**Crystals that contain nickel: calculated volume per atom and Poisson's ratio**

This table gives the volume per atom and Poisson's ratio for 9 crystals that contain nickel. The values come from calculations with PET-OMat-S, done in UPET.

```
crystal	volume per atom (Å³)	Poisson's ratio
Fe5Ni (P-6m2)	10.42	0.1583
AlNiCuW (P4mm)	13.00	0.3035
Co4NiCu2Ru (P2/m)	11.57	0.3103
CoNi2B3 (C2/m)	7.95	0.3115
Co5Ni2SiGe3 (P-6m2)	12.07	0.3477
Ni2PtSi2Ge (Pm)	13.30	0.3526
Al5CoNi2Rh2 (C2/m)	12.65	0.3569
CoNi2W2Si4 (P3m1)	14.17	0.3663
NiRhBiAs (P3m1)	18.15	0.4094
```

Of all crystals in the table, NiRhBiAs has the highest Poisson's ratio, at 0.4094. The lowest Poisson's ratio belongs to Fe5Ni, at 0.1583. Most crystals with a higher Poisson's ratio also have a larger volume per atom. The rule is not strict. CoNi2B3 and AlNiCuW go against this tendency. The Poisson's ratio of CoNi2B3 is higher, 0.3115 against 0.3035. Yet its volume per atom is smaller, 7.95 Å³ against 13.00 Å³.